For 12 point defects in crystals that contain oxygen, the distance to the site's neighbours and change in volume per atom were calculated with SevenNet-0. The calculations were done in SevenNet 0.13.0. The table shows the results.

```
crystal    crystal structure                                                              defect  mean distance to neighbours (Å)  change in volume (%)
ScAlO3                  Pnma                                                              25% Hf                            2.274                   2.4
Li2BiAsO6                 R3                                          Sn-doped, cell of 40 atoms                            2.109                   2.1
HfSnO4                Pmn2_1                                          Pb-doped, cell of 24 atoms                            2.172                   1.9
ZnO                rock salt                                          Ag-doped, cell of 32 atoms                            2.315                   1.5
Al2O3                   R-3c                                          Mn-doped, cell of 40 atoms                            2.005                   0.9
Cu2O                P4_2/nnm  F-doped, +0.8% biaxial strain in the (001) plane, cell of 24 atoms                            1.920                   0.8
HfTiSi2O8              I-4m2                                           N-doped, cell of 36 atoms                            1.725                   0.7
SrCuO2                P4/mmm                                          Li-doped, cell of 32 atoms                            2.068                  -0.1
LiNbO3                   R-3                                           H-doped, cell of 40 atoms                            2.322                  -0.2
Ta2O5                   Pmmn                                                             12.5% V                            1.954                  -1.3
YTaO4                   C2/c                                          Lu-doped, cell of 24 atoms                            2.343                  -1.3
Ba2SrO3                P-3m1                                                            12.5% La                            2.519                  -1.4
```

There is no obvious pattern linking the change in volume per atom to the distance to the site's neighbours in these data. The largest change in volume per atom in the table belongs to ScAlO3 with 25% Hf (2.4 %). The smallest change in volume per atom belongs to Ba2SrO3 with 12.5% La (-1.4 %).